**Calculated band gap, formation energy and mean nearest-neighbour distance for crystals that contain mercury**

Here are 15 crystals that contain mercury together with their band gap, formation energy and mean nearest-neighbour distance. These values are calculated, not measured: the method is PBEsol+D3(BJ), and the program is GPAW 26.7.0. Unlike the other columns, the mean atomic mass was not calculated with the method above but worked out from the formula.

| crystal | structure | mean atomic mass (u) | band gap (eV) | formation energy (eV/atom) | mean nearest-neighbour distance (Å) |
|---|---|---|---|---|---|
| BaHg3 | Cu3Au type | 184.78 | 0.000 | -0.385 | 3.39 |
| Cd3HgTeSe3 | P3m1 | 112.79 | 0.000 | -0.353 | 2.63 |
| BaSr2Hg3 | P-3m1 | 152.39 | 0.000 | -0.598 | 3.34 |
| LaHg3 | Cu3Au type | 185.17 | 0.000 | -0.434 | 3.26 |
| Hg2PI | P3m1 | 139.76 | 0.000 | -0.123 | 2.58 |
| HgTe | P6_422 | 164.09 | 0.000 | -0.054 | 2.81 |
| HgPbS2 | R-3m | 117.98 | 0.000 | -0.422 | 2.77 |
| CdHgS2 | R3m | 94.28 | 0.192 | -0.468 | 2.51 |
| CdHgS2 | P-4m2 | 94.28 | 0.271 | -0.467 | 2.50 |
| AlHgAsSe | R3m | 95.37 | 0.360 | -0.287 | 2.45 |
| ZnHgS2 | R3m | 82.52 | 0.443 | -0.537 | 2.35 |
| ZnHgS2 | P-4m2 | 82.52 | 0.572 | -0.557 | 2.36 |
| MgHgS2 | R3m | 72.25 | 0.814 | -0.876 | 2.45 |
| BeHgS2 | R3m | 68.43 | 0.850 | -0.588 | 2.18 |
| MgHgS2 | P-4m2 | 72.25 | 1.189 | -0.879 | 2.45 |

As a rule, a higher formation energy tends to come with a smaller band gap in this table, though not in every case. An exception appears with AlHgAsSe and BaSr2Hg3. Although AlHgAsSe has the higher formation energy (-0.287 eV/atom against -0.598 eV/atom), its band gap of 0.360 eV is larger than the 0.000 eV of BaSr2Hg3. BaSr2Hg3 and BeHgS2 are close in formation energy (-0.598 eV/atom and -0.588 eV/atom) and still differ clearly in band gap (0.000 eV and 0.850 eV).